This table contains 9 sheets that contain selenium and their ionisation energy and band gap, each calculated with rVV10 in VASP. All structures were relaxed with PBE+D3(BJ) before these calculations.

```
crystal	form	ionisation energy (eV)	band gap (eV)
ZnCd3Se4	5 layers	5.8	0.8
Hf3SeS5	2 layers	6.1	0.9
Hf2SeS3	single layer	6.0	0.8
GaInSe2	2 layers	5.7	1.0
Sn3Se2S4	2 layers	6.2	0.8
HfSe2	4 layers	5.5	0.3
GaInSeS	single layer	5.9	1.2
GeSnSe4	single layer	5.8	0.2
MoSe2	2 layers	5.1	1.1
```

The ionisation energy varies without clear dependence on the band gap in this table.